### Density of states near the Fermi level and net spin moment per atom for crystals that contain gold: calculated values

We computed density of states near the Fermi level and net spin moment per atom with optB88-vdW in VASP for 7 crystals that contain gold, and the table gives the results. The crystal structures had been relaxed beforehand, using PBEsol. Unlike the other columns, the mean atomic mass needs no calculation, since the formula fixes it.

| crystal | structure | DOS within 0.2 eV of the Fermi level (states/eV per atom) | net moment per atom (μB) | mean atomic mass (u) |
|---|---|---|---|---|
| Mn2Ni4AuSi | R-3m | 0.688 | 0.960 | 71.2 |
| Fe6AuPt | P4/mmm | 1.046 | 1.980 | 90.9 |
| Co3Au | Cu3Au type | 1.035 | 1.229 | 93.4 |
| LaNi4Au | P-6m2 | 0.965 | 0.153 | 95.1 |
| VAu2 | Immm | 1.080 | 0.565 | 148.3 |
| CrAu7 | Fm-3m | 0.311 | 0.549 | 178.8 |
| FeAu7 | Fm-3m | 0.942 | 0.381 | 179.3 |

On the whole, a crystal with a higher mean atomic mass usually has a smaller net spin moment per atom. The tendency does not hold for CrAu7 and LaNi4Au. The mean atomic mass is 178.8 u for CrAu7 and 95.1 u for LaNi4Au, while the net spin moment per atom is 0.549 μB and 0.153 μB respectively, so the net spin moment per atom of CrAu7 is larger. At one end of the net spin moment per atom range we find Fe6AuPt with 1.980 μB, and at the other end LaNi4Au with 0.153 μB. Compare Co3Au and LaNi4Au: almost equal in mean atomic mass (93.4 u against 95.1 u), but well apart in net spin moment per atom (1.229 μB against 0.153 μB).